## Calculated density of states near the Fermi level, volume per atom and Fermi velocity for crystals with the rock-salt structure

Using VASP and SCAN, we determined the density of states near the Fermi level, volume per atom and Fermi velocity of 15 crystals with the rock-salt structure. The table summarizes these results. The mean atomic mass was not a result of the calculations but followed from the chemical formula.

<table>
<tr><th>crystal</th><th>DOS within 0.2 eV of the Fermi level (states/eV per atom)</th><th>volume per atom (Å³)</th><th>mean Fermi velocity (×10⁵ m/s)</th><th>mean atomic mass (u)</th></tr>
<tr><td>ScSb</td><td>0.2</td><td>25.18</td><td>6.960</td><td>83.36</td></tr>
<tr><td>ZrGe</td><td>0.2</td><td>20.02</td><td>4.898</td><td>81.93</td></tr>
<tr><td>TiSi</td><td>0.2</td><td>16.35</td><td>3.707</td><td>37.98</td></tr>
<tr><td>BeTe</td><td>0.3</td><td>19.01</td><td>7.166</td><td>68.31</td></tr>
<tr><td>ZrN</td><td>0.3</td><td>12.05</td><td>10.521</td><td>52.62</td></tr>
<tr><td>AlAs</td><td>0.4</td><td>18.10</td><td>7.487</td><td>50.95</td></tr>
<tr><td>AuS</td><td>0.4</td><td>17.53</td><td>10.769</td><td>114.52</td></tr>
<tr><td>SnSb</td><td>0.4</td><td>28.67</td><td>14.157</td><td>120.23</td></tr>
<tr><td>InSe</td><td>0.5</td><td>25.14</td><td>8.492</td><td>96.90</td></tr>
<tr><td>ScS</td><td>0.5</td><td>17.70</td><td>7.530</td><td>38.51</td></tr>
<tr><td>LaS</td><td>0.5</td><td>25.35</td><td>7.502</td><td>85.48</td></tr>
<tr><td>InSb</td><td>0.6</td><td>27.70</td><td>10.573</td><td>118.29</td></tr>
<tr><td>InBi</td><td>0.6</td><td>30.43</td><td>11.075</td><td>161.90</td></tr>
<tr><td>NbP</td><td>0.7</td><td>16.33</td><td>7.247</td><td>61.94</td></tr>
<tr><td>CrC</td><td>1.0</td><td>8.29</td><td>3.297</td><td>32.00</td></tr>
</table>

In general, a larger volume per atom went together with a higher mean atomic mass, although not in every case. The tendency did not hold for ZrGe compared with AuS: with a larger volume per atom (20.02 Å³ against 17.53 Å³), ZrGe had a lower mean atomic mass, 81.93 u against 114.52 u. Grouping the crystals showed a mean volume per atom of 27.76 Å³ for the 3 that contain indium, against 18.71 Å³ for all others. Among these crystals, the volume per atom was largest for InBi, with 30.43 Å³, and smallest for CrC, with 8.29 Å³.